### Table of bulk modulus, minimum optical phonon frequency and density for crystals of space group Pmc2_1

We consider 12 crystals of space group Pmc2_1. Their bulk modulus, minimum optical phonon frequency and density were calculated with UPET 0.3.1 at the PET-OMat-S level and are listed below. The mean atomic mass is included for reference. It is derived from the formula, not from the calculations.

| crystal | mean atomic mass (u) | bulk modulus (GPa) | min. optical phonon at Γ (cm⁻¹) | density (g/cm³) |
|---|---|---|---|---|
| Ta2NbN3 | 83 | 299.8 | 108 | 11.807 |
| Al2CoPt | 77 | 148.4 | 71 | 9.148 |
| ZrPdSi2 | 63 | 130.4 | 70 | 6.393 |
| TiAl2Ni | 40 | 121.2 | 91 | 4.622 |
| CoPdSi2 | 55 | 166.2 | 114 | 6.922 |
| TaVGe4 | 87 | 137.4 | 78 | 8.811 |
| NiIrSiGe | 88 | 168.8 | 97 | 10.399 |
| VCo2WSi2 | 68 | 231.9 | 123 | 9.166 |
| HfPdSi2 | 85 | 127.2 | 71 | 8.676 |
| TiPdSi2 | 53 | 138.2 | 89 | 5.843 |
| Ta3NbPt2 | 171 | 207.8 | 40 | 16.160 |
| FeNiGe2 | 65 | 131.1 | 111 | 8.035 |

The bulk modulus ranges from 121.2 GPa for TiAl2Ni to 299.8 GPa for Ta2NbN3. A tendency can be seen in the table: a higher density mostly comes with a higher bulk modulus. HfPdSi2 and TiPdSi2 form an exception: with density values of 8.676 g/cm³ and 5.843 g/cm³, the bulk modulus of HfPdSi2 (127.2 GPa) is lower than that of TiPdSi2 (138.2 GPa). Consider the series TiPdSi2 138.2 GPa, ZrPdSi2 130.4 GPa, HfPdSi2 127.2 GPa. Only one element differs from step to step, each time the next one down its group, and the bulk modulus becomes smaller at each step.